# Elastic constant C44, maximum zone-centre phonon frequency without LO shift, formation energy and Young's modulus of crystals that contain magnesium

For 8 crystals that contain magnesium, the table gives the elastic constant C44, maximum zone-centre phonon frequency without LO shift, formation energy and Young's modulus. These values come from calculations with PET-OMAD-S, carried out in UPET 0.3.1.

```
crystal,C44 (GPa),"max. phonon at Γ, no LO shift (cm⁻¹)",formation energy (eV/atom),Young's modulus (GPa)
MgHgTe2 (I-42d),13.0,246,-0.466,23
Mg2ZnAg (Heusler),51.2,243,-0.160,65
Ca2MgTe3 (P-3m1),31.9,250,-1.375,67
Mg3Sn (Cu3Au type),32.8,250,-0.156,67
Mg2BeAsP (P3m1),27.8,392,-0.434,77
LiMg2Pt (Heusler),53.9,358,-0.596,89
CaMgSi (P4/nmm),37.3,310,-0.440,90
SrMg4Si3 (P4/mmm),41.5,402,-0.291,93
```

No crystal in the table exceeds Mg3Sn in formation energy, which reaches -0.156 eV/atom there, and none falls below Ca2MgTe3, at -1.375 eV/atom. Knowing the formation energy of a crystal in this table tells us little about its elastic constant C44.